Films with (11-20) faces: mean nearest-neighbour distance and surface energy

We calculated the mean nearest-neighbour distance and surface energy of 12 films with (11-20) faces with SevenNet-l3i5. The calculations used SevenNet 0.13.0. The table gives the results.

| crystal | crystal structure | film | mean nearest-neighbour distance (Å) | surface energy (J/m²) |
|---|---|---|---|---|
| Lu(11-20) | hcp | 8.8 Å | 3.373 | 0.8 |
| GaAlSb2(11-20) | R3m | 8.8 Å | 2.656 | 0.4 |
| LiGaTe2(11-20) | R3m | 19.8 Å | 2.614 | 0.1 |
| La2NiSi3(11-20) | P-6m2 | 6.0 Å | 2.583 | 1.0 |
| TiNbAl2Ru4(11-20) | R-3m | 10.7 Å | 2.575 | 2.2 |
| Ta2AsP(11-20) | P-6m2 | 8.4 Å | 2.538 | 1.9 |
| FePd(11-20) | R-3m | 6.7 Å | 2.496 | 1.6 |
| Al3NiCu(11-20) | P-3m1 | 6.1 Å | 2.432 | 1.3 |
| HfWN2(11-20) | P-6m2 | 8.8 Å | 2.124 | 1.4 |
| NbVC(11-20) | P3m1 | 7.5 Å | 2.015 | 3.0 |
| VGaC2(11-20) | P3m1 | 5.1 Å | 1.879 | 1.4 |
| BN(11-20) | wurtzite | 7.6 Å | 1.495 | 2.0 |

Crystals with a larger mean nearest-neighbour distance tend to have a lower surface energy. An exception is TiNbAl2Ru4(11-20). Its mean nearest-neighbour distance of 2.575 Å is larger than the 1.879 Å of VGaC2(11-20). Its surface energy of 2.2 J/m² is higher than the 1.4 J/m² of VGaC2(11-20). Another exception involves Ta2AsP(11-20) and HfWN2(11-20). Ta2AsP(11-20) has the larger mean nearest-neighbour distance, with 2.538 Å compared with 2.124 Å for HfWN2(11-20). Even so, its surface energy of 1.9 J/m² is higher than the 1.4 J/m² of HfWN2(11-20). For the 3 crystals that contain gallium, the surface energy averages 0.6 J/m². The remaining crystals average 1.7 J/m².